# Computed density of states near the Fermi level and work function for sheets that contain selenium

The density of states near the Fermi level and work function of 8 sheets that contain selenium are listed in the table below. All values were calculated at the rev-vdW-DF2 level with CP2K 2026.2. All calculations were performed on geometries previously relaxed with PBE+D3(BJ).

```
crystal             form  DOS within 0.2 eV of the Fermi level (states/eV per atom)  work function (eV)
Hf2Te2SeS   single layer                                                      0.177                4.98
HfTeSe          2 layers                                                      0.185                5.01
ZrHfTe2Se2  single layer                                                      0.204                4.86
WMo3Te7Se   single layer                                                      0.283                4.42
ZrHf2TaSe8  single layer                                                      0.306                5.20
TaSeS           2 layers                                                      0.483                5.05
NbWSe4      single layer                                                      0.604                5.47
TaSe2           4 layers                                                      0.777                5.60
```

A tendency for the work function to be larger in crystals whose density of states near the Fermi level is higher can be seen in the table. Contrary to this tendency, WMo3Te7Se has a higher density of states near the Fermi level than Hf2Te2SeS (0.283 states/eV per atom against 0.177 states/eV per atom), while its work function is smaller (4.42 eV against 4.98 eV). Among the crystals considered, TaSe2 has the largest work function, at 5.60 eV, while the smallest work function, 4.42 eV, is obtained for WMo3Te7Se.